We start from 6 point defects in crystals that contain oxygen. For each of them the table gives the maximum atomic spin moment and maximum gap near the Fermi level, calculated at the optB88-vdW level with VASP. The structures used here were not relaxed with the same method: they had been relaxed with HSE06 beforehand.

```
crystal       crystal structure                      defect  max. spin moment of an atom (μB)  max. gap near the Fermi level (eV)
KZn2BBr2O3                  R32  As-doped, cell of 36 atoms                             0.313                                1.70
Al4CO4                   Cmc2_1                    3.12% Pb                             0.257                                1.71
GeO2                     P3_121  Bi-doped, cell of 27 atoms                             0.209                                2.03
LiH3C3N3ClO3                R3m   S-doped, cell of 56 atoms                             0.506                                2.94
SiO2                      I-42d                    12.5% Bi                             0.152                                3.92
MgAl2O4                    Cmcm  Zn-doped, cell of 70 atoms                             0.345                                5.11
```

Of the crystals in the table, S-doped LiH3C3N3ClO3 has the largest maximum atomic spin moment, 0.506 μB, and SiO2 with 12.5% Bi has the smallest, 0.152 μB. Sorting the crystals by maximum atomic spin moment does not bring any order into the maximum gap near the Fermi level.